The following table presents calculated values of the volume per atom, minimum direct gap and density for 8 crystals that contain tin. The calculations were performed in Quantum ESPRESSO with PBE. The column for the mean atomic mass is derived from the formula of each crystal rather than from the calculations. It should be borne in mind that these calculations cannot show whether every crystal considered here can be made. Some are known only as hypothetical structures.

```
crystal       structure  volume per atom (Å³)  minimum direct gap (eV)  mean atomic mass (u)  density (g/cm³)
SrZr2SnO6          Pmm2                  14.8                    3.184                 48.48             5.45
Mg4SiSnO8         F-43m                  10.7                    3.068                 26.57             4.11
TiSnO4             Pnc2                  11.5                    2.882                 38.43             5.56
HfSnPb2O6         Fm-3m                  14.2                    2.518                 80.76             9.44
MgSnO3             C2/m                  12.3                    2.017                 38.20             5.16
SnSiO4           P2_1/c                  10.1                    1.881                 35.13             5.76
NbGaSn2O6        P4/mmm                  12.8                    0.950                 49.60             6.45
ZrNiSn     half-Heusler                  19.4                    0.909                 89.54             7.68
```

Crystals with a higher density tend to have a higher mean atomic mass as well, although the relation is not strict. SnSiO4 departs from this tendency: its density is higher than that of SrZr2SnO6 (5.76 g/cm³ against 5.45 g/cm³), yet its mean atomic mass is lower (35.13 u against 48.48 u). Despite having heavier atoms, SrZr2SnO6 is less dense than SnSiO4. Density being the ratio of mean atomic mass to volume per atom, the explanation lies in the volumes: each atom of SrZr2SnO6 takes up 14.8 Å³, while each atom of SnSiO4 takes up 10.1 Å³. The highest density in the table belongs to HfSnPb2O6, at 9.44 g/cm³, while the lowest is that of Mg4SiSnO8, at 4.11 g/cm³.